Using UPET with PET-OMat-S, we calculated the mean nearest-neighbour distance and surface energy for 10 films with (100) faces that contain copper. The table shows what came out.

| crystal | crystal structure | film | mean nearest-neighbour distance (Å) | surface energy (J/m²) |
|---|---|---|---|---|
| CuAgAu2Sn2(100) | Immm | 6.0 Å | 2.719 | 0.653 |
| YCuAs2(100) | P4/nmm | 7.7 Å | 2.561 | 0.999 |
| Cu2SnTe3(100) | Imm2 | 4.3 Å | 2.572 | 0.273 |
| Ni2Cu5(100) | C2/m | 12.4 Å | 2.483 | 1.857 |
| Mn2Cu3(100) | C2/m | 11.0 Å | 2.531 | 1.781 |
| CoCuSi2(100) | Pmn2_1 | 5.1 Å | 2.256 | 1.481 |
| TiAl4Cu(100) | P4/nmm | 6.0 Å | 2.521 | 1.052 |
| Cu2Sb(100) | P4/nmm | 8.1 Å | 2.552 | 0.870 |
| CoCu(100) | C2/m | 16.5 Å | 2.440 | 1.634 |
| CuW(100) | P4/nmm | 9.5 Å | 2.500 | 2.380 |

The largest mean nearest-neighbour distance belongs to CuAgAu2Sn2(100) (2.719 Å). The smallest mean nearest-neighbour distance belongs to CoCuSi2(100) (2.256 Å). Crystals with a higher surface energy mostly have a smaller mean nearest-neighbour distance. CuW(100) and CoCuSi2(100) go against this. Although CuW(100) has the higher surface energy of the two, 2.380 J/m² against 1.481 J/m², its mean nearest-neighbour distance is larger, 2.500 Å against 2.256 Å.